The table below lists the gap between filled and empty levels, outward shift of the neighbours and defect formation energy of 13 point defects in crystals that contain tellurium, calculated with r2SCAN+D3(BJ) in VASP 6.6.1.

<table>
<tr><th>crystal</th><th>crystal structure</th><th>defect</th><th>gap between filled and empty levels (eV)</th><th>mean outward shift of neighbours (Å)</th><th>defect formation energy (eV)</th></tr>
<tr><td>WTeSe</td><td>P6_3mc</td><td>W vacancy, cell of 23 atoms</td><td>0.0</td><td>0.01</td><td>3.25</td></tr>
<tr><td>WMoTeS3</td><td>P3m1</td><td>Te-on-Mo antisite, cell of 24 atoms</td><td>0.0</td><td>0.22</td><td>5.08</td></tr>
<tr><td>Mo2TeSeS2</td><td>P3m1</td><td>Se-on-Mo antisite (next to 3 S and 3 Te), cell of 24 atoms</td><td>0.0</td><td>0.15</td><td>4.86</td></tr>
<tr><td>Sb4Te5Se</td><td>C2/m</td><td>Sb vacancy (next to 1 Se and 5 Te), cell of 29 atoms</td><td>0.0</td><td>-0.02</td><td>1.61</td></tr>
<tr><td>Bi2Sb2Te3S3</td><td>R3m</td><td>S vacancy (site 1 of 3), cell of 29 atoms</td><td>0.1</td><td>-0.10</td><td>2.07</td></tr>
<tr><td>Sb4Te3Se3</td><td>P-1</td><td>Se vacancy (3-fold site), cell of 29 atoms</td><td>0.3</td><td>-0.15</td><td>1.60</td></tr>
<tr><td>In2TeSe</td><td>P3m1</td><td>Se vacancy (site 2 of 2), cell of 31 atoms</td><td>0.3</td><td>-0.22</td><td>3.04</td></tr>
<tr><td>Bi2Sb2Te5Se</td><td>Pm</td><td>Bi-on-Sb antisite (next to 1 Se and 5 Te), cell of 30 atoms</td><td>0.6</td><td>0.05</td><td>-0.32</td></tr>
<tr><td>W2TeSe2S</td><td>P3m1</td><td>Te-on-Se antisite (site 1 of 2), cell of 24 atoms</td><td>0.6</td><td>0.05</td><td>0.88</td></tr>
<tr><td>W2TeSeS2</td><td>P3m1</td><td>Se-on-Te antisite, cell of 24 atoms</td><td>0.7</td><td>-0.03</td><td>-1.09</td></tr>
<tr><td>Mo4Te3S5</td><td>Cm</td><td>Te-on-S antisite (site 5 of 5), cell of 24 atoms</td><td>0.8</td><td>0.08</td><td>1.13</td></tr>
<tr><td>WMoTeSe3</td><td>P3m1</td><td>Se-on-Te antisite, cell of 24 atoms</td><td>0.9</td><td>-0.03</td><td>-0.84</td></tr>
<tr><td>Al2Te3</td><td>R3</td><td>Te vacancy (site 1 of 4), cell of 29 atoms</td><td>1.0</td><td>-0.35</td><td>0.87</td></tr>
</table>

- Gap between filled and empty levels and defect formation energy tend to move in opposite directions here, with some exceptions.
- Compare the Te vacancy in Al2Te3 with the Se-on-Te antisite in W2TeSeS2. The gap between filled and empty levels of the Te vacancy in Al2Te3 is larger (1.0 eV against 0.7 eV), yet its defect formation energy (0.87 eV) is higher than that of the Se-on-Te antisite in W2TeSeS2 (-1.09 eV).
- Likewise, the Te-on-S antisite in Mo4Te3S5 shows a larger gap between filled and empty levels than the Bi-on-Sb antisite in Bi2Sb2Te5Se (0.8 eV vs. 0.6 eV), while its defect formation energy is higher (1.13 eV vs. -0.32 eV).
- At the top of the defect formation energy range sits the Te-on-Mo antisite in WMoTeS3 with 5.08 eV. At the bottom is the Se-on-Te antisite in W2TeSeS2 with -1.09 eV.

The defects are neutral, and their energies are for atoms exchanged with the pure elements.